**Crystals of space group R-3m: density of states near the Fermi level and net spin moment per atom**

I calculated the density of states near the Fermi level and net spin moment per atom of 7 crystals of space group R-3m with LDA (VWN) in FLEUR MaX-R8.1, and the table below lists the results. I used structures relaxed beforehand with PBEsol.

| crystal | DOS within 0.2 eV of the Fermi level (states/eV per atom) | net moment per atom (μB) |
|---|---|---|
| TlCuF4 | 0.8 | 0.0 |
| AlCo | 1.0 | 0.2 |
| CoIr | 1.4 | 0.6 |
| Co3Pb2 | 1.5 | 0.7 |
| CoRh | 1.6 | 0.9 |
| Co3Pd | 1.1 | 1.3 |
| FeCo | 1.8 | 1.6 |

As a rough rule, a higher density of states near the Fermi level comes with a larger net spin moment per atom in these crystals. Compare Co3Pb2 and Co3Pd. The density of states near the Fermi level of Co3Pb2 is higher (1.5 states/eV per atom against 1.1 states/eV per atom), and still its net spin moment per atom is smaller (0.7 μB against 1.3 μB). The net spin moment per atom runs from 0.0 μB for TlCuF4 up to 1.6 μB for FeCo.